**A table of c-axis Drude plasma energy and product of resistivity and mean free path for crystals of space group R-3m**

For this exercise we took 15 crystals of space group R-3m and calculated their c-axis Drude plasma energy and product of resistivity and mean free path with PBE, using Quantum ESPRESSO 7.5. The results are in the table.

```json
[
  {"crystal": "Al3Cu", "c-axis Drude plasma energy (eV)": 9.7, "resistivity × mean free path (×10⁻¹⁶ Ω m²)": 6.7},
  {"crystal": "In2Ag", "c-axis Drude plasma energy (eV)": 8.5, "resistivity × mean free path (×10⁻¹⁶ Ω m²)": 8.5},
  {"crystal": "NiPd", "c-axis Drude plasma energy (eV)": 6.6, "resistivity × mean free path (×10⁻¹⁶ Ω m²)": 5.2},
  {"crystal": "AgBi2", "c-axis Drude plasma energy (eV)": 6.4, "resistivity × mean free path (×10⁻¹⁶ Ω m²)": 9.4},
  {"crystal": "Zr2CN", "c-axis Drude plasma energy (eV)": 6.3, "resistivity × mean free path (×10⁻¹⁶ Ω m²)": 10.6},
  {"crystal": "CoPd", "c-axis Drude plasma energy (eV)": 6.2, "resistivity × mean free path (×10⁻¹⁶ Ω m²)": 6.4},
  {"crystal": "FePd", "c-axis Drude plasma energy (eV)": 5.6, "resistivity × mean free path (×10⁻¹⁶ Ω m²)": 7.5},
  {"crystal": "Al2AsP", "c-axis Drude plasma energy (eV)": 5.2, "resistivity × mean free path (×10⁻¹⁶ Ω m²)": 14.1},
  {"crystal": "Ti2N", "c-axis Drude plasma energy (eV)": 4.7, "resistivity × mean free path (×10⁻¹⁶ Ω m²)": 8.8},
  {"crystal": "Al2PN", "c-axis Drude plasma energy (eV)": 4.6, "resistivity × mean free path (×10⁻¹⁶ Ω m²)": 13.4},
  {"crystal": "CuMo3", "c-axis Drude plasma energy (eV)": 3.9, "resistivity × mean free path (×10⁻¹⁶ Ω m²)": 6.7},
  {"crystal": "ZrHfC2", "c-axis Drude plasma energy (eV)": 3.3, "resistivity × mean free path (×10⁻¹⁶ Ω m²)": 29.7},
  {"crystal": "Sr2N", "c-axis Drude plasma energy (eV)": 1.1, "resistivity × mean free path (×10⁻¹⁶ Ω m²)": 36.7},
  {"crystal": "Ca2N", "c-axis Drude plasma energy (eV)": 0.9, "resistivity × mean free path (×10⁻¹⁶ Ω m²)": 32.3},
  {"crystal": "Ba2N", "c-axis Drude plasma energy (eV)": 0.8, "resistivity × mean free path (×10⁻¹⁶ Ω m²)": 34.4}
]
```

When we sorted the crystals by c-axis Drude plasma energy, the product of resistivity and mean free path mostly went the other way: where the c-axis Drude plasma energy was higher, the product of resistivity and mean free path was usually smaller. Not all crystals followed this. Compared with CuMo3, Zr2CN had a higher c-axis Drude plasma energy, 6.3 eV against 3.9 eV, and still a larger product of resistivity and mean free path, 10.6 ×10⁻¹⁶ Ω m² against 6.7 ×10⁻¹⁶ Ω m². Likewise, In2Ag had a higher c-axis Drude plasma energy than CoPd (8.5 eV versus 6.2 eV). Its product of resistivity and mean free path, however, was larger: we obtained 8.5 ×10⁻¹⁶ Ω m² for In2Ag and 6.4 ×10⁻¹⁶ Ω m² for CoPd. The mean product of resistivity and mean free path was 22.7 ×10⁻¹⁶ Ω m² for the 6 crystals that contain nitrogen and 10.5 ×10⁻¹⁶ Ω m² for all the others. Of all the crystals, Sr2N had the largest product of resistivity and mean free path (36.7 ×10⁻¹⁶ Ω m²), while NiPd had the smallest (5.2 ×10⁻¹⁶ Ω m²).